### Table of band gaps for crystals of space group Cm

This exercise uses calculated data for 6 crystals of space group Cm. The table gives band gaps, obtained with optB88-vdW in VASP 6.6.1. The geometries used here come from an earlier relaxation with PBE. The calculations do not produce the mean atomic mass. That value is fixed by the composition of each crystal.

| crystal | mean atomic mass (u) | band gap (eV) |
|---|---|---|
| Ti3GeO8 | 28.7 | 2.62 |
| SiGeN2O | 28.9 | 3.27 |
| MgZnO2 | 30.4 | 1.95 |
| Si9Ge | 32.5 | 0.69 |
| Zr4HfTiN6 | 56.3 | 0.00 |
| Al2W3MoN6 | 65.5 | 0.00 |

Some crystals here contain oxygen, namely 3 of them. Their band gap averages 2.61 eV. The rest average 0.23 eV. Next we compare the band gap with the mean atomic mass. Crystals with a larger band gap mostly have a lower mean atomic mass. SiGeN2O and Ti3GeO8 run against this tendency. Although SiGeN2O has the larger band gap (3.27 eV, compared with 2.62 eV for Ti3GeO8), its mean atomic mass of 28.9 u is higher than the 28.7 u of Ti3GeO8.

Calculations of this kind do not tell us whether all of these crystals can be made. Some of them exist only on paper.